### Formation energy and mean nearest-neighbour distance in crystals that contain scandium

This table covers 11 crystals that contain scandium. For each, it gives the formation energy and mean nearest-neighbour distance. We calculated them with SevenNet-0 in SevenNet.

\begin{tabular}{lrrr}
\hline
crystal & structure & formation energy (eV/atom) & mean nearest-neighbour distance (Å) \\
\hline
BaScNbSnO6 & R3m & -2.688 & 2.14 \\
LiScRhSb & F-43m & -0.827 & 2.80 \\
La2ScAlO6 & P4/mbm & -3.425 & 2.07 \\
Sc3AlC & Pm-3m & -0.658 & 2.44 \\
Sc4CdPb & P-6m2 & -0.314 & 3.01 \\
Y3ScO6 & P3m1 & -3.482 & 2.23 \\
ScAlGa2O6 & R-3 & -2.539 & 1.94 \\
ScZn2Ge2 & I4/mmm & -0.265 & 2.60 \\
Sc2TaNbO8 & P2 & -3.150 & 1.97 \\
YSc3O6 & R3 & -3.509 & 2.12 \\
ScCd2Ru & Heusler & -0.072 & 2.91 \\
\hline
\end{tabular}

Crystals with a higher formation energy mostly have a larger mean nearest-neighbour distance as well. ScAlGa2O6 and Y3ScO6 go against this trend. ScAlGa2O6 has the higher formation energy of the two, -2.539 eV/atom against -3.482 eV/atom. Yet its mean nearest-neighbour distance is smaller: 1.94 Å against 2.23 Å. Of all crystals here, Sc4CdPb has the largest mean nearest-neighbour distance, with 3.01 Å. At the other end is ScAlGa2O6, with 1.94 Å.

These calculations do not show whether all of these crystals can be made. Some exist only on paper.